Computed mean nearest-neighbour distance and formation energy for crystals of space group C2/m that contain carbon

Calculations with PBEsol, run in the unnamed code, supply the mean nearest-neighbour distance and formation energy of the 8 crystals of space group C2/m that contain carbon in the table.

```json
[
  {"crystal": "SrZrC4", "mean nearest-neighbour distance (Å)": 1.6899, "formation energy (eV/atom)": 0.02},
  {"crystal": "LaZrC4", "mean nearest-neighbour distance (Å)": 1.6917, "formation energy (eV/atom)": -0.14},
  {"crystal": "TaV2CrC4", "mean nearest-neighbour distance (Å)": 2.0382, "formation energy (eV/atom)": -0.38},
  {"crystal": "GeSe4C", "mean nearest-neighbour distance (Å)": 2.0400, "formation energy (eV/atom)": 0.38},
  {"crystal": "TaV2MoC4", "mean nearest-neighbour distance (Å)": 2.0809, "formation energy (eV/atom)": -0.41},
  {"crystal": "TaV2WC4", "mean nearest-neighbour distance (Å)": 2.0888, "formation energy (eV/atom)": -0.39},
  {"crystal": "TaNb3V2C6", "mean nearest-neighbour distance (Å)": 2.1359, "formation energy (eV/atom)": -0.57},
  {"crystal": "Zr3CN2", "mean nearest-neighbour distance (Å)": 2.2866, "formation energy (eV/atom)": -1.64}
]
```

A larger mean nearest-neighbour distance usually goes with a lower formation energy, although the trend is not strict. GeSe4C and LaZrC4 run against this trend: GeSe4C has the larger mean nearest-neighbour distance (2.0400 Å against 1.6917 Å), yet its formation energy is higher, 0.38 eV/atom against -0.14 eV/atom.